The following table reports calculated values of the lattice parameter c, lattice parameter b, formation energy and band gap for 7 crystals of space group Fmm2 that contain lead, obtained at the r2SCAN level in VASP.

```
crystal       c (Å)  b (Å)  formation energy (eV/atom)  band gap (eV)
Fe2SnPb3      9.944   9.81                        0.25            0.0
Fe2Sn3Pb      9.474   9.60                        0.19            0.0
Au12Pb3Sb    12.826  11.49                       -0.01            0.0
Pb2SeS3       8.821   8.82                       -0.41            0.2
Pb4TeSeS2     8.988  12.32                       -0.58            0.8
Mg2Pb2Te3Se  13.891   9.59                       -0.70            1.0
Cs2Pb2Br5Cl  11.624  12.00                       -1.65            2.2
```

Taken together, the entries show the band gap falling as the formation energy grows in most cases, so that a higher formation energy mostly goes with a smaller band gap.